Results for films that contain iron: mean nearest-neighbour distance and net spin moment per atom

The table lists the mean nearest-neighbour distance and net spin moment per atom of 10 films that contain iron, calculated with PBEsol in VASP.

| crystal | crystal structure | film | mean nearest-neighbour distance (Å) | net moment per atom (μB) |
|---|---|---|---|---|
| FeCo3(100) | P2/m | 8.4 Å | 2.38 | 1.92 |
| FeSe(11-20) | NiAs type | 5.6 Å | 2.31 | 0.78 |
| Fe2As(001) | P4/nmm | 17.3 Å | 2.38 | 1.07 |
| MnFeCo2B4(010) | – | 8 Å, Mn at the surface | 1.92 | 0.47 |
| Fe3Pt(111) | Cu3Au type | 8.5 Å | 2.57 | 2.14 |
| MnFeGe4(100) | I422 | 5.8 Å | 2.41 | 0.57 |
| FeNiPd(010) | Imm2 | 7.0 Å | 2.47 | 1.34 |
| Fe2TeSe(100) | Pmmn | 7.8 Å | 2.38 | 0.58 |
| MgFeF4(100) | Cmmm | 10.0 Å | 1.98 | 0.67 |
| FePd(10-10) | NiAs type | 4.6 Å | 2.49 | 1.65 |

Crystals with a larger mean nearest-neighbour distance mostly had a larger net spin moment per atom as well. Against this, MnFeGe4(100) had a larger mean nearest-neighbour distance than FeSe(11-20) (2.41 Å and 2.31 Å), while its net spin moment per atom was smaller (0.57 μB and 0.78 μB). A further departure was recorded for FeNiPd(010) relative to FeCo3(100). Its mean nearest-neighbour distance was larger (2.47 Å against 2.38 Å), and its net spin moment per atom was nevertheless smaller (1.34 μB against 1.92 μB).